## Defect formation energy, maximum shift of a host atom and outward shift of the neighbours for point defects in crystals that contain oxygen, as calculated

Calculations with MACE-MPA-0 in MACE 0.3.16 give the defect formation energy, maximum shift of a host atom and outward shift of the neighbours for the 8 point defects in crystals that contain oxygen in the table below.

| crystal | crystal structure | defect | defect formation energy (eV) | max. shift of a host atom (Å) | mean outward shift of neighbours (Å) |
|---|---|---|---|---|---|
| MgTaNbO6 | P-42_1m | Mg-on-Ta antisite, cell of 36 atoms | 7.48 | 0.16 | 0.1 |
| MgZnO2 | Ima2 | O vacancy (next to 2 Mg and 2 Zn), cell of 31 atoms | 5.27 | 0.35 | −0.1 |
| Zr3HfO8 | P-4m2 | O vacancy (site 2 of 4), cell of 47 atoms | 4.82 | 0.25 | 0.2 |
| ScInCu2O4 | P2/m | In-on-Sc antisite, cell of 32 atoms | 4.79 | 0.07 | 0.1 |
| MgZn4CdO6 | P3m1 | O vacancy (site 3 of 6), cell of 35 atoms | 4.32 | 0.34 | −0.2 |
| NaLiTa2O6 | R3 | Li vacancy, cell of 39 atoms | 3.42 | 0.14 | 0.1 |
| Ru3PbO8 | Cmmm | O vacancy (next to 1 O, 1 Pb and 2 Ru), cell of 23 atoms | 1.94 | 0.73 | −0.3 |
| Li16Nb2N8O | R-3 | Li vacancy (next to 6 Li, 3 N and 1 O), cell of 26 atoms | 1.55 | 0.27 | −0.1 |

Crystals with a larger maximum shift of a host atom mostly have a smaller outward shift of the neighbours. The O vacancy in Zr3HfO8 and the In-on-Sc antisite in ScInCu2O4 go against this. Although the O vacancy in Zr3HfO8 has the larger maximum shift of a host atom of the two (0.25 Å and 0.07 Å), its outward shift of the neighbours of 0.2 Å is larger than the 0.1 Å of the In-on-Sc antisite in ScInCu2O4.